This report covers 7 crystals that contain gallium. Their density, formation energy and volume per atom were obtained from PBE calculations carried out with VASP 6.6.1. The mean atomic mass is included for reference and is simply worked out from the formula of each crystal. PBE usually gives volumes slightly larger than measured, and so densities that are slightly too low. Whether a given crystal can be made is outside what these calculations reveal, and a few of those listed exist only on paper.

```
crystal	density (g/cm³)	mean atomic mass (u)	formation energy (eV/atom)	volume per atom (Å³)
CeGa2PbO6 (R32)	8.0	58	-2.02	12.11
Al2Ga2CoAu (R-3m)	7.2	75	-0.31	17.17
Ga2In2SbN3 (Pm)	6.4	67	0.06	17.26
Ga5AsPN3 (Cm)	5.4	50	-0.22	15.35
GaIn2SbAs2 (Imm2)	5.3	95	-0.22	29.78
Ga3In3Sb4P2 (Cm)	5.1	92	-0.15	29.65
AlGaInSb3 (Cm)	5.0	96	-0.13	32.17
```

Most crystals with a larger volume per atom also show a higher mean atomic mass, but this holds as a tendency rather than a rule. Compare Ga2In2SbN3 with Al2Ga2CoAu. Although Ga2In2SbN3 has a larger volume per atom (17.26 Å³ versus 17.17 Å³), its mean atomic mass is lower (67 u versus 75 u). If we split the table into the 4 crystals that contain indium and the rest, the mean volume per atom comes out at 27.21 Å³ and 14.88 Å³ respectively.